Calculations with LDA in GPAW with local orbitals gave the minimum direct gaps of 12 crystals that contain sulfur. The table shows the results. Unlike the other columns, the mean atomic mass is not computed. It is fixed by the formula.

| crystal | structure | mean atomic mass (u) | minimum direct gap (eV) |
|---|---|---|---|
| ZnCd2SeS2 | Cm | 72.2 | 0.884 |
| CdPbS2 | R3m | 95.9 | 1.662 |
| HgPbS2 | R3m | 118.0 | 0.862 |
| ZnAlInS4 | I-4 | 47.9 | 2.191 |
| Mg2ZnSeS2 | Cm | 42.8 | 2.323 |
| ZnPb2SeS2 | Cm | 103.8 | 1.009 |
| GaInS3 | Cm | 56.1 | 1.182 |
| ZnPbS2 | R3m | 84.2 | 1.418 |
| ZnAlGaS4 | I-4 | 41.5 | 2.792 |
| ZnAlBiS4 | I-4 | 61.4 | 1.762 |
| ZnSn2SeS2 | Cm | 74.3 | 0.803 |
| ZnAlBS4 | I-4 | 33.1 | 3.108 |

ZnAlBS4 has the largest minimum direct gap in the table, 3.108 eV. ZnSn2SeS2 has the smallest, 0.803 eV. In most cases, a larger minimum direct gap comes with a lower mean atomic mass.

CdPbS2 and ZnCd2SeS2 break the pattern. The minimum direct gap is 1.662 eV for CdPbS2 and 0.884 eV for ZnCd2SeS2. The mean atomic mass is 95.9 u for CdPbS2 and 72.2 u for ZnCd2SeS2, so that of CdPbS2 is higher. ZnPb2SeS2 and ZnSn2SeS2 are another exception. ZnPb2SeS2 has the larger minimum direct gap, with 1.009 eV against 0.803 eV. Yet its mean atomic mass is higher than that of ZnSn2SeS2, with 103.8 u against 74.3 u. Along ZnPbS2 1.418 eV, CdPbS2 1.662 eV, HgPbS2 0.862 eV, only one element is replaced, each time by the next one down its group. The minimum direct gap changes direction along the way. The 4 crystals that contain aluminium have a mean minimum direct gap of 2.463 eV. The others have a mean of 1.268 eV.